Computed longitudinal speed of sound, density of states near the Fermi level, Debye temperature and elastic constant C12 for crystals of space group Pm-3m

Each row of the table is one of 11 crystals of space group Pm-3m. The columns give the longitudinal speed of sound, density of states near the Fermi level, Debye temperature and elastic constant C12. These are results of PBE calculations in SIESTA.

| crystal | longitudinal speed of sound (km/s) | DOS within 0.2 eV of the Fermi level (states/eV per atom) | elastic Debye temperature (K) | C12 (GPa) |
|---|---|---|---|---|
| Sc3SnC | 6.7 | 0.505 | 516.0 | 41.4 |
| Mg3GaN | 6.6 | 0.311 | 522.3 | 45.0 |
| Sc3SnN | 6.5 | 0.613 | 491.9 | 57.7 |
| Mg3GaC | 6.4 | 0.338 | 489.1 | 31.7 |
| Sc3GeSn | 5.2 | 0.602 | 337.7 | 7.3 |
| Mg3GaP | 5.2 | 0.550 | 323.6 | 19.0 |
| La3AlN | 4.7 | 0.518 | 306.6 | 34.4 |
| La3AlC | 4.4 | 0.789 | 280.8 | 32.3 |
| La3AlP | 4.4 | 0.655 | 253.5 | 9.2 |
| Mg3GaAs | 4.3 | 0.601 | 244.4 | 14.3 |
| La3InC | 4.1 | 0.728 | 263.1 | 30.3 |

Crystals with a higher density of states near the Fermi level mostly have a lower longitudinal speed of sound. Compare Sc3SnN with La3AlN. Sc3SnN has a density of states near the Fermi level of 0.613 states/eV per atom, La3AlN one of 0.518 states/eV per atom. Still, Sc3SnN has a higher longitudinal speed of sound, with 6.5 km/s against 4.7 km/s. The density of states near the Fermi level ranges from 0.311 states/eV per atom for Mg3GaN to 0.789 states/eV per atom for La3AlC.